For 9 crystals of two elements, the table lists formation energy, elastic constant C12 and elastic constant C11 as calculated at the PET-MAD-S 1.6 level in UPET. Note on the table: the mean atomic mass is taken from the formula and is not a calculated quantity.

```
crystal           formation energy (eV/atom)  C12 (GPa)  mean atomic mass (u)  C11 (GPa)
Hg3P2 (Pn-3m)                         0.5123         56                   133         66
WC (wurtzite)                         0.4244        200                    98        288
Ge9Sn (R3m)                           0.0272         36                    77        103
InAu3 (Fm-3m)                        −0.0824        111                   176         91
Li3In (Fm-3m)                        −0.2815         23                    34         27
Li3Ge (Fm-3m)                        −0.3470         27                    23         45
TiAl3 (I4/mmm)                       −0.4406         78                    32        179
ZrRh (CsCl type)                     −0.8105        152                    97        137
CsBr (CsCl type)                     −2.1366          6                   106         30
```

Where the elastic constant C12 is higher, the elastic constant C11 tends to be higher too. Hg3P2 and Ge9Sn go against this: Hg3P2 has the higher elastic constant C12 of the two (56 GPa against 36 GPa), yet its elastic constant C11 is lower (66 GPa against 103 GPa). The elastic constant C11 ranges from 27 GPa for Li3In to 288 GPa for WC.